# Calculated c-axis thermal expansion coefficient at 300 K and band gap of crystals of four elements

Listed are 6 crystals of four elements together with their c-axis thermal expansion coefficient at 300 K and band gap. The numbers come from calculations with PBEsol, run in VASP 6.6.1. These results do not show that every listed crystal can be made. Several may exist only on paper.

| crystal | structure | c-axis thermal expansion coefficient at 300 K (×10⁻⁶/K) | band gap (eV) |
|---|---|---|---|
| BaScGeH | P-6m2 | 32.28 | 0.0 |
| InBSbN | R3m | 8.24 | 0.0 |
| AlGa2SbP2 | P3m1 | 4.56 | 0.0 |
| InBPN | P3m1 | 2.75 | 0.0 |
| GaInBP3 | P3m1 | 1.52 | 0.2 |
| Ba2CaWO6 | I4/m | -2.32 | 2.9 |

The largest c-axis thermal expansion coefficient at 300 K in the table belongs to BaScGeH, at 32.28 ×10⁻⁶/K. At the other end, Ba2CaWO6 has the smallest c-axis thermal expansion coefficient at 300 K, at -2.32 ×10⁻⁶/K. By and large, the band gap and the c-axis thermal expansion coefficient at 300 K move in opposite directions here: where the band gap is larger, the c-axis thermal expansion coefficient at 300 K is usually smaller.